### Maximum shift of a host atom, density of states near the Fermi level, outward shift of the neighbours and defect formation energy across point defects in crystals that contain zinc

The table below holds calculated values of maximum shift of a host atom, density of states near the Fermi level, outward shift of the neighbours and defect formation energy for 7 point defects in crystals that contain zinc. All of them come from PBE runs in VASP 6.6.1.

```
crystal   crystal structure                                       defect  max. shift of a host atom (Å)  DOS within 0.4 eV of the Fermi level (states/eV per atom)  mean outward shift of neighbours (Å)  defect formation energy (eV)
ZnAl6                  R-3m   Al vacancy (site 2 of 3), cell of 27 atoms                          0.075                                                        0.4                                 −0.03                         0.828
ZnRuB4                 Pmm2    B vacancy (site 2 of 2), cell of 23 atoms                          0.179                                                        0.4                                 −0.03                         0.715
LiZn2Au             Heusler          Au-on-Zn antisite, cell of 32 atoms                          0.100                                                        0.3                                  0.04                         0.058
ZnCo3Si5               P3m1          Co-on-Zn antisite, cell of 36 atoms                          0.138                                                        0.5                                 −0.06                        −0.117
ZnInAg6              P4/mmm                 In vacancy, cell of 31 atoms                          0.086                                                        0.3                                 −0.06                         0.762
Zn2AlNi3             P4/mmm  Ni vacancy (14-fold site), cell of 23 atoms                          0.061                                                        0.5                                 −0.03                         1.092
Li2Zn                   R3m   Li vacancy (site 2 of 2), cell of 26 atoms                          0.084                                                        0.4                                 −0.03                         0.557
```

A higher defect formation energy tends to go with a smaller maximum shift of a host atom. The B vacancy in ZnRuB4 and the Au-on-Zn antisite in LiZn2Au go against this tendency: the B vacancy in ZnRuB4 has the higher defect formation energy (0.715 eV against 0.058 eV), yet its maximum shift of a host atom is larger (0.179 Å against 0.100 Å). The maximum shift of a host atom peaks at 0.179 Å for the B vacancy in ZnRuB4 and bottoms out at 0.061 Å for the Ni vacancy in Zn2AlNi3.

The defect energies are for neutral defects, with atoms exchanged with the pure elements.